### Films with (001) faces: calculated electron affinity, minimum direct gap and mean nearest-neighbour distance

For 8 films with (001) faces, the following table gives the electron affinity, minimum direct gap and mean nearest-neighbour distance. These values come from calculations with PBE, carried out in Quantum ESPRESSO.

\begin{tabular}{lrrrrr}
\hline
crystal & crystal structure & film & electron affinity (eV) & minimum direct gap (eV) & mean nearest-neighbour distance (Å) \\
\hline
RbF(001) & rock salt & 5.7 Å & 0.886 & 4.8 & 2.773 \\
ZrO2(001) & I4\_1/amd & 5.4 Å & 2.349 & 3.7 & 2.082 \\
YVO4(001) & I4\_1/a & 11.3 Å & 4.607 & 2.7 & 1.826 \\
CaSe(001) & rock salt & 8.9 Å & 2.506 & 2.3 & 2.936 \\
ZrSO(001) & P2\_13 & 8.6 Å & 2.954 & 2.3 & 2.172 \\
GaBiO3(001) & C2/m & 13.8 Å & 3.144 & 2.0 & 2.049 \\
Hf2S3O(001) & P2\_1 & 19.7 Å & 3.724 & 1.7 & 2.264 \\
Ga2O3(001) & C2/m & 5.7 Å & 5.471 & 1.3 & 1.853 \\
\hline
\end{tabular}

Of all the crystals in the table, RbF(001) has the largest minimum direct gap, at 4.8 eV, whereas Ga2O3(001) has the smallest minimum direct gap, at 1.3 eV. If we order the crystals by minimum direct gap, we see that those with a larger minimum direct gap mostly have a smaller electron affinity, though not in every case. Compare YVO4(001) with GaBiO3(001): YVO4(001) has the larger minimum direct gap, 2.7 eV against 2.0 eV, while its electron affinity of 4.607 eV is larger than the 3.144 eV of GaBiO3(001).